# Calculated density of states near the Fermi level and work function of films with (100) faces

This table holds density of states near the Fermi level and work function of 10 films with (100) faces, all worked out by calculation in SIESTA with vdW-DF-C09. Crystal structures were relaxed with PBEsol before these calculations.

```
crystal           crystal structure                    film  DOS within 0.2 eV of the Fermi level (states/eV per atom)  work function (eV)
Pt2SiGe(100)                   Pmma                   7.3 Å                                                        0.3                 5.0
NiSi(100)                      Pmmn                   7.4 Å                                                        0.4                 4.8
Al4CuRu(100)                   I422                  11.9 Å                                                        0.5                 4.1
WP(100)                        Pnma                   8.5 Å                                                        0.5                 5.0
TiIrO4(100)                       –  10 Å, O at the surface                                                        0.6                 5.9
Ti3Ir3S2O10(100)                  –  10 Å, S at the surface                                                        0.6                 6.2
ZrCuSn2(100)                 P4/nmm                   8.3 Å                                                        0.7                 4.1
Cu3Se2(100)                 P-42_1m                   6.2 Å                                                        0.7                 5.5
TaWSi4(100)                    Cmmm                   4.6 Å                                                        0.8                 4.4
NbNi3(100)                   I4/mmm                   3.6 Å                                                        1.5                 4.3
```

The work function and the density of states near the Fermi level appear unrelated across this table.